**Results for crystals that contain palladium: mean nearest-neighbour distance and density**

The mean nearest-neighbour distance and density of 9 crystals that contain palladium were computed at the r2SCAN level with VASP. The table below collects the results. The mean atomic mass required no calculation. It was determined from the formula of each crystal.

| crystal | structure | mean nearest-neighbour distance (Å) | density (g/cm³) | mean atomic mass (u) |
|---|---|---|---|---|
| Ag2PdH2 | I4/mmm | 1.8040 | 9.28 | 65 |
| Co4NiPdS8 | F-43m | 2.2196 | 5.22 | 47 |
| Pd3PtSi4 | Pm | 2.4313 | 8.74 | 78 |
| Pd5PtSn8 | P2/m | 2.7166 | 9.37 | 120 |
| InPd2 | Pnma | 2.7357 | 10.93 | 109 |
| Cs2Pd2PtSe4 | Fmmm | 2.7696 | 6.15 | 110 |
| Lu2InPd2 | P4/mbm | 2.8322 | 10.77 | 136 |
| Y3Pd4 | R-3 | 2.8521 | 7.96 | 99 |
| HfPd | CsCl type | 2.8622 | 13.11 | 142 |

Of all entries, the mean nearest-neighbour distance of HfPd was largest (2.8622 Å), and that of Ag2PdH2 was smallest (1.8040 Å). Crystals with a larger mean nearest-neighbour distance mostly had a higher mean atomic mass as well.

Y3Pd4 was an exception when compared with Pd5PtSn8. Its mean nearest-neighbour distance was larger, 2.8521 Å against 2.7166 Å, and yet its mean atomic mass was lower, 99 u against 120 u. The mean nearest-neighbour distance of Y3Pd4 (2.8521 Å) was close to that of HfPd (2.8622 Å). Their mean atomic mass, however, was clearly different, at 99 u and 142 u.